Computed shear modulus and band gap of crystals that contain indium

Here 16 crystals that contain indium appear with their shear modulus and band gap, each computed with PBE using the unnamed code.

| crystal | shear modulus (GPa) | band gap (eV) |
|---|---|---|
| InAg3O2 (Pmma) | 3.76 | 0.00 |
| Mg2InSn (Cmmm) | 13.23 | 0.00 |
| GdLuIn2 (Heusler) | 20.76 | 0.00 |
| In6SbAs2P3 (P31m) | 25.39 | 0.00 |
| MgIn2As2 (R-3m) | 23.41 | 0.00 |
| In3Sb2As (I-4m2) | 20.51 | 0.00 |
| GaInAs2 (P-4m2) | 30.93 | 0.00 |
| In2S3 (R-3c) | 22.78 | 0.25 |
| Al2GaInSb4 (P-4m2) | 26.09 | 0.29 |
| Ga2In2AsP3 (Cmm2) | 36.98 | 0.42 |
| Sc5InN6 (P2/m) | 134.96 | 0.56 |
| AlGaIn2N4 (Pm) | 75.88 | 0.81 |
| ZnIn2Se4 (I-4) | 16.89 | 0.98 |
| ScGaInN3 (C2/c) | 103.21 | 1.51 |
| YGaInN3 (Cc) | 47.66 | 1.63 |
| ScAl2InO6 (R3) | 95.26 | 3.39 |

The shear modulus ranges from 3.76 GPa for InAg3O2 to 134.96 GPa for Sc5InN6. Crystals with a larger band gap mostly have a higher shear modulus as well. Compare ZnIn2Se4 with GaInAs2: ZnIn2Se4 has the larger band gap (0.98 eV versus 0.00 eV) but the lower shear modulus (16.89 GPa versus 30.93 GPa). The mean shear modulus is 111.14 GPa for the 3 crystals that contain scandium and 28.02 GPa for all others.